Calculated volume per atom, maximum zone-centre phonon frequency without LO shift and formation energy for crystals of space group Cmmm

I ran PET-OMat-S calculations in UPET for 6 crystals of space group Cmmm, and the table collects the resulting volume per atom, maximum zone-centre phonon frequency without LO shift and formation energy. Unlike the other values, the mean atomic mass comes straight from the chemical formula.

```
crystal     volume per atom (Å³)  max. phonon at Γ, no LO shift (cm⁻¹)  formation energy (eV/atom)  mean atomic mass (u)
Sc2InBN4                   10.88                                 680.1                       -0.49                 33.95
Mn3Co2Ni                   11.93                                 279.2                       -0.06                 56.90
NiPtRu2                    13.63                                 231.2                        0.15                113.98
Ni3Ag2Ru5                  13.64                                 237.7                        0.45                 89.72
TiNi2PtSi8                 14.84                                 364.9                       -0.28                 48.75
GaIn7                      26.31                                 113.0                        0.01                109.18
```

Crystals with a higher maximum zone-centre phonon frequency without LO shift mostly turn out to have a lower mean atomic mass. The tendency does not hold for NiPtRu2 compared with GaIn7. Although the maximum zone-centre phonon frequency without LO shift of NiPtRu2 is higher (231.2 cm⁻¹ against 113.0 cm⁻¹), its mean atomic mass, 113.98 u, is higher than the 109.18 u of GaIn7. Of all the crystals in the table, Sc2InBN4 has the highest maximum zone-centre phonon frequency without LO shift, 680.1 cm⁻¹. The lowest maximum zone-centre phonon frequency without LO shift, 113.0 cm⁻¹, belongs to GaIn7.